**The electronic permittivity and shear modulus of crystals of space group R3m**

The table below lists the electronic permittivity and shear modulus of 9 crystals of space group R3m, as calculated with PBE in VASP.

| crystal | electronic relative permittivity | shear modulus (GPa) |
|---|---|---|
| NaAgBrCl | 3.6 | 4.10 |
| RbScPBr | 6.0 | 16.57 |
| NbCu3Se3S | 7.0 | 22.93 |
| Na3LiBr3Cl | 2.3 | 3.45 |
| GaAlP2 | 9.3 | 49.24 |
| Rb2PtBr3Cl3 | 3.4 | 5.42 |
| BaSrSO | 4.6 | 21.98 |
| AlInP2 | 9.4 | 38.05 |
| Al5As3P2 | 8.9 | 42.60 |

- No crystal in the table exceeded GaAlP2 in shear modulus (49.24 GPa), and none fell below Na3LiBr3Cl (3.45 GPa).
- On the whole, where the shear modulus was higher, the electronic permittivity was higher too.
- This tendency did not hold for GaAlP2 and AlInP2. Although GaAlP2 had the higher shear modulus (49.24 GPa against 38.05 GPa), its electronic permittivity of 9.3 was lower than the 9.4 of AlInP2.
- Averaged over the 3 crystals that contain aluminium, the shear modulus was 43.30 GPa, and over the remaining ones 12.41 GPa.